Table of Fermi velocity and volume per atom for crystals of three elements

Listed are 8 crystals of three elements with their Fermi velocity and volume per atom, all calculated with AM05 as implemented in VASP 6.6.1.

| crystal | structure | mean Fermi velocity (×10⁵ m/s) | volume per atom (Å³) |
|---|---|---|---|
| WMoN2 | P4/mmm | 5.816 | 9.872 |
| WMoN2 | Imm2 | 6.104 | 9.951 |
| NbMoN2 | P-3m1 | 6.146 | 10.120 |
| TaAlCo2 | P4/mmm | 3.737 | 12.431 |
| VNi2Sb | Heusler | 1.997 | 13.313 |
| CoNiS2 | R-3m | 2.124 | 14.607 |
| MnNiSb | half-Heusler | 8.118 | 16.365 |
| InPbSe2 | P4/mmm | 5.972 | 26.927 |

MnNiSb has the highest Fermi velocity in the table (8.118 ×10⁵ m/s), and VNi2Sb has the lowest Fermi velocity (1.997 ×10⁵ m/s). Knowing the Fermi velocity of a crystal here says little about its volume per atom.